Calculated here with PBE+rVV10L in VASP 6.6.1: effective electron mass, band gap and effective hole mass of 6 crystals of three elements, one row per crystal. The geometries used here come from an earlier relaxation with rev-vdW-DF2. The column for mean atomic mass is fixed by each formula and was not calculated.

```
crystal  structure  electron mass (mₑ)  band gap (eV)  mean atomic mass (u)  hole mass (mₑ)
PdBrCl          Cc               0.660           0.59                 73.92            1.84
ZrHf2S6      P-3m1               0.625           0.82                 71.17            0.73
ZrSn2S6      P-3m1               0.609           0.94                 57.89            0.88
SnPbI4        P2/m               0.309           1.87                138.92            0.80
SnPbBr4       P2/m               0.390           1.94                107.59            0.94
SnPbCl4       P2/m               0.537           2.19                 77.95            1.21
```

Crystals with a larger effective electron mass tend to have a smaller band gap, though not in every case. Not every pair follows the tendency. The effective electron mass of SnPbCl4 is larger than that of SnPbI4 (0.537 mₑ versus 0.309 mₑ), while its band gap of 2.19 eV is larger than the 1.87 eV of SnPbI4. For SnPbCl4 0.537 mₑ, SnPbBr4 0.390 mₑ, SnPbI4 0.309 mₑ, where only one element changes down a group, the effective electron mass falls steadily.